# Calculated electronic permittivity and maximum zone-centre phonon frequency without LO shift for crystals of space group Pnnm

The 10 crystals of space group Pnnm in the table below are compared by their electronic permittivity and maximum zone-centre phonon frequency without LO shift. Every entry is a calculated value, obtained with r2SCAN as implemented in the unnamed code.

| crystal | electronic relative permittivity | max. phonon at Γ, no LO shift (cm⁻¹) |
|---|---|---|
| CaI2 | 3.553 | 191 |
| SrCl2 | 2.499 | 230 |
| InSe | 9.733 | 235 |
| GaSe | 7.540 | 297 |
| InS | 7.828 | 338 |
| GaS | 6.339 | 399 |
| AlSe | 6.021 | 440 |
| AlS | 5.289 | 505 |
| Bi2SO2 | 9.201 | 547 |
| Mg2C3 | 5.148 | 1753 |

Knowing the electronic permittivity of one of these crystals says little about its maximum zone-centre phonon frequency without LO shift. In the series AlSe 6.021, GaSe 7.540, InSe 9.733, only one element changes, moving down a group of the periodic table, and the electronic permittivity rises at every step.

Those 3 crystals that contain selenium average 7.765 in electronic permittivity, while the remaining ones average 5.694. Of all the entries, InSe shows the highest electronic permittivity and SrCl2 the lowest: 9.733 against 2.499.